## Crystals that contain sulfur: band gap, density and mean nearest-neighbour distance

This table contains 10 crystals that contain sulfur with their band gap, density and mean nearest-neighbour distance, calculated with PBEsol in Quantum ESPRESSO 7.5. Unlike the other columns, mean atomic mass does not come from the calculations but from the formula.

| crystal | band gap (eV) | density (g/cm³) | mean atomic mass (u) | mean nearest-neighbour distance (Å) |
|---|---|---|---|---|
| BeCd3SeS3 (R3m) | 1.4 | 4.825 | 65.2 | 2.294 |
| ZnCuTeS (R3m) | 0.0 | 5.561 | 72.1 | 2.317 |
| AlInCu2S4 (I-4) | 0.8 | 4.275 | 49.6 | 2.299 |
| ScTlSeS (P2/m) | 0.3 | 6.331 | 90.1 | 2.751 |
| Cd3HgTe2SeS (P3m1) | 0.0 | 6.163 | 113.0 | 2.648 |
| Tl4MoS4 (P-43m) | 0.0 | 7.183 | 115.7 | 2.660 |
| Zn5Se4S (R3m) | 1.3 | 5.174 | 67.5 | 2.399 |
| LiSbS2 (Pmmm) | 0.0 | 3.638 | 48.2 | 2.447 |
| SnS (Cmcm) | 0.0 | 5.435 | 75.4 | 2.589 |
| CdCuSeS (Pmm2) | 0.0 | 5.425 | 71.7 | 2.342 |

The largest value of mean nearest-neighbour distance belongs to ScTlSeS (2.751 Å), the smallest to BeCd3SeS3 (2.294 Å). The data show a general tendency for mean nearest-neighbour distance to increase as mean atomic mass increases. One exception: mean atomic mass is 72.1 u for ZnCuTeS and 48.2 u for LiSbS2, while mean nearest-neighbour distance is 2.317 Å for ZnCuTeS and 2.447 Å for LiSbS2, so the mean nearest-neighbour distance of ZnCuTeS is smaller despite its higher mean atomic mass.